# The bulk modulus and elastic constant C33 of crystals of three elements

MACE was used to compute the bulk modulus and elastic constant C33 of 14 crystals of three elements with MACE-MPA-0. The table collects the results. The mean atomic mass is bookkeeping. It follows from the formula of each crystal.

```
crystal	mean atomic mass (u)	bulk modulus (GPa)	C33 (GPa)
Rb3I2Br (P-3m1)	98.4	10.4	15
CsRbCl2 (P-3m1)	72.3	12.0	30
NaCdSi (P4/nmm)	54.5	32.5	52
Mg2CdAs2 (P-4m2)	62.2	52.7	90
Ti2InCu (I4/mmm)	68.5	104.3	140
MgSeO (R3m)	39.8	90.2	150
Pd3PtSi4 (R3)	78.3	121.6	186
FeCoNi (I4mm)	57.8	172.8	252
Hf5Al2C3 (R-3m)	98.2	163.2	297
CoCuS2 (R-3m)	46.6	81.0	306
TiTaGe (I4/mmm)	100.5	153.2	310
HfMoP2 (P-3m1)	84.1	194.6	365
ScBN2 (P4/mmm)	20.9	224.0	372
Zr5NbN6 (P-3m1)	52.8	258.1	385
```

Crystals with a higher elastic constant C33 mostly have a higher bulk modulus as well. The rule is not strict, though. Not every crystal fits. CoCuS2 has a higher elastic constant C33 than Pd3PtSi4, 306 GPa against 186 GPa. Yet its bulk modulus is lower, 81.0 GPa against 121.6 GPa.

The same happens with TiTaGe and FeCoNi. Of the two, TiTaGe has the higher elastic constant C33 (310 GPa against 252 GPa). Its bulk modulus, though, is lower: 153.2 GPa against 172.8 GPa. At the top for elastic constant C33 stands Zr5NbN6, with 385 GPa. At the bottom stands Rb3I2Br, with 15 GPa.